The table below lists the defect formation energy, outward shift of the neighbours and gap between filled and empty levels of 6 point defects in crystals that contain magnesium, as calculated with r2SCAN in the unnamed plane-wave code.

```
crystal      crystal structure                                               defect  defect formation energy (eV)  mean outward shift of neighbours (Å)  gap between filled and empty levels (eV)
Mg3Sb2                   P-3m1           Mg vacancy (6-fold site), cell of 44 atoms                           1.4                                 0.013                                     0.000
MgCd5S6                   P3m1                  Cd-on-Mg antisite, cell of 48 atoms                           1.7                                 0.074                                     1.806
NaMgBO3                   C2/c                  Mg-on-Na antisite, cell of 36 atoms                           2.8                                −0.093                                     0.000
Mg3Zn2O5                I4/mmm    Zn-on-Mg antisite (site 2 of 2), cell of 50 atoms                           2.8                                 0.025                                     2.824
Mg2Zn4Te5Se               P3m1    Zn-on-Te antisite (site 5 of 5), cell of 36 atoms                           4.1                                −0.060                                     0.000
MgZnO2                    C2/m  O vacancy (next to 4 Mg and 2 Zn), cell of 23 atoms                           6.1                                −0.038                                     1.793
```

Crystals with a larger outward shift of the neighbours mostly have a larger gap between filled and empty levels as well. The Mg vacancy in Mg3Sb2 and the O vacancy in MgZnO2 run against this tendency. Although the Mg vacancy in Mg3Sb2 has the larger outward shift of the neighbours (0.013 Å, compared with −0.038 Å for the O vacancy in MgZnO2), its gap between filled and empty levels of 0.000 eV is smaller than the 1.793 eV of the O vacancy in MgZnO2.

Defect energies are for neutral defects, with atoms exchanged with the pure elements.